Here the electron affinity and minimum direct gap of 14 films with (11-20) faces are shown. Each value was calculated in VASP, with rSCAN as the method. The crystal structures used here had been relaxed beforehand with a different method, PBE.

```
crystal            crystal structure    film  electron affinity (eV)  minimum direct gap (eV)
Al5As3P2(11-20)                  R3m   6.0 Å                    5.15                    0.596
SiPbC2(11-20)                   P3m1   6.8 Å                    4.75                    0.407
BiSb(11-20)                      R3m  11.2 Å                    4.39                    0.375
HgCdTe2(11-20)                   R3m   9.4 Å                    4.25                    1.173
Al3Ga2As5(11-20)                 R3m   8.1 Å                    4.14                    1.778
Ge2SnTe2Se(11-20)               P3m1   4.2 Å                    4.02                    1.115
AlP(11-20)                  wurtzite  11.7 Å                    3.91                    2.187
GaAlN2(11-20)                    R3m   6.3 Å                    3.74                    2.453
Mg2GeSe3(11-20)                P-3m1   7.9 Å                    3.62                    1.494
MgZnO2(11-20)                   R-3m   9.1 Å                    3.59                    1.543
ZnBeO2(11-20)                   P3m1   8.9 Å                    3.39                    2.875
Mg5Se2S3(11-20)                  R3m   6.2 Å                    2.99                    3.372
BeSe(11-20)                 wurtzite   7.3 Å                    2.86                    3.691
SrMg2N2(11-20)                 P-3m1   7.3 Å                    2.57                    0.964
```

A larger minimum direct gap mostly goes with a smaller electron affinity in this table, but not in every case. Not all crystals follow the trend, as AlP(11-20) and SrMg2N2(11-20) show. The minimum direct gap is larger for AlP(11-20) (2.187 eV versus 0.964 eV), but the electron affinity of AlP(11-20), 3.91 eV, is larger than that of SrMg2N2(11-20), 2.57 eV. A mean minimum direct gap of 2.418 eV is found for the 4 crystals that contain selenium, and one of 1.435 eV for all the others. The largest minimum direct gap in the table is found for BeSe(11-20) (3.691 eV), and the smallest minimum direct gap for BiSb(11-20) (0.375 eV).